Scope: 8 crystals of space group Imm2. Quantities: density and Young's modulus. Method: SevenNet-l3i5, run in SevenNet.

```
crystal     density (g/cm³)  Young's modulus (GPa)
Ti4Al7Co                4.0                  119.9
TaNb5As2P4              7.6                  235.6
SrCaHf2O6               7.1                  219.3
Ta2AsP                 11.5                  228.1
W2MoSi4Ge2              9.3                  247.5
Mg5TeSe2S2              2.9                   46.6
Zn3TeSe2                5.2                   52.5
Hg5TeSe2S2              7.4                   34.3
```

Crystals with a higher Young's modulus mostly have a higher density as well. Compare Ti4Al7Co and Hg5TeSe2S2. The Young's modulus is 119.9 GPa for Ti4Al7Co and 34.3 GPa for Hg5TeSe2S2, and the density is 4.0 g/cm³ for Ti4Al7Co and 7.4 g/cm³ for Hg5TeSe2S2. The crystal with the higher Young's modulus thus has the lower density, against the tendency. The Young's modulus ranges from 34.3 GPa for Hg5TeSe2S2 to 247.5 GPa for W2MoSi4Ge2. Averaged over the 3 crystals that contain selenium, the Young's modulus is 44.5 GPa. Over the remaining crystals it is 210.1 GPa.